Elastic constant C12, Debye temperature and lattice parameter a of crystals with the rock-salt structure

For 14 crystals with the rock-salt structure, the elastic constant C12, Debye temperature and lattice parameter a were calculated with r2SCAN using the unnamed code, and the results are collected below.

| crystal | C12 (GPa) | elastic Debye temperature (K) | a (Å) |
|---|---|---|---|
| SnSe | 12 | 252.33 | 6.0148 |
| CsF | 13 | 168.06 | 6.0120 |
| BaSe | 14 | 215.23 | 6.6472 |
| LaSb | 17 | 233.02 | 6.5633 |
| SnSb | 20 | 229.35 | 6.1370 |
| SnAs | 33 | 267.71 | 5.7484 |
| AgBr | 35 | 145.91 | 5.7847 |
| TiAs | 41 | 449.87 | 5.1728 |
| LaN | 86 | 405.55 | 5.3050 |
| ThC | 94 | 334.98 | 5.3629 |
| ZrC | 109 | 715.47 | 4.7114 |
| TaC | 139 | 591.67 | 4.4622 |
| ZnO | 159 | 512.53 | 4.2675 |
| VN | 177 | 858.15 | 4.0983 |

Looking at the elastic constant C12, SnSe is at the low end of the table with 12 GPa and VN at the high end with 177 GPa. In general, where the lattice parameter a is larger, the elastic constant C12 is lower, with some exceptions. It does not hold for BaSe and SnSe. Here the crystal with the larger lattice parameter a, BaSe (6.6472 Å against 6.0148 Å), is also the one whose elastic constant C12 is higher (14 GPa against 12 GPa). Averaged over the 3 crystals that contain carbon, the elastic constant C12 is 114 GPa. For the rest it is 55 GPa.